For 15 crystals that contain niobium, the band gaps were calculated with HSE06@PBE using GPAW. The results are collected in the following table. Prior to these calculations, all structures had been relaxed using r2SCAN. The mean atomic mass is not a product of the calculations. It is fixed by the chemical formula.

```
crystal             mean atomic mass (u)  band gap (eV)
K6NbSbSe8 (R3)                        68           2.40
Lu3NbO7 (Cmmm)                        66           4.72
NaNbO3 (P4/mbm)                       33           3.57
LaYNb2O8 (P2)                         45           5.38
LiNbO2 (P6_3/mmc)                     33           2.41
Rb2TaNbO6 (Fm-3m)                     54           3.57
MgTaNbO6 (P-42_1m)                    44           4.34
NaLiTaNbO6 (R3)                       40           5.24
Ba2NbBiO6 (Amm2)                      67           1.60
Nb2O5 (Pmmn)                          38           4.18
LuNbO4 (I4_1/amd)                     55           6.05
K3TaNb2O9 (Amm2)                      42           3.89
Li2NbSbO6 (P4/m)                      32           3.52
Lu2TaNbO8 (I-4m2)                     63           6.02
TaNb3O10 (Pm)                         44           4.56
```

LuNbO4 shows the largest band gap, 6.05 eV, whereas Ba2NbBiO6 shows the smallest, 1.60 eV. Comparing the mean atomic mass with the band gap across the table reveals no clear pattern. For the 3 entries that contain lutetium, the band gap averages 5.60 eV. The remaining entries average 3.72 eV.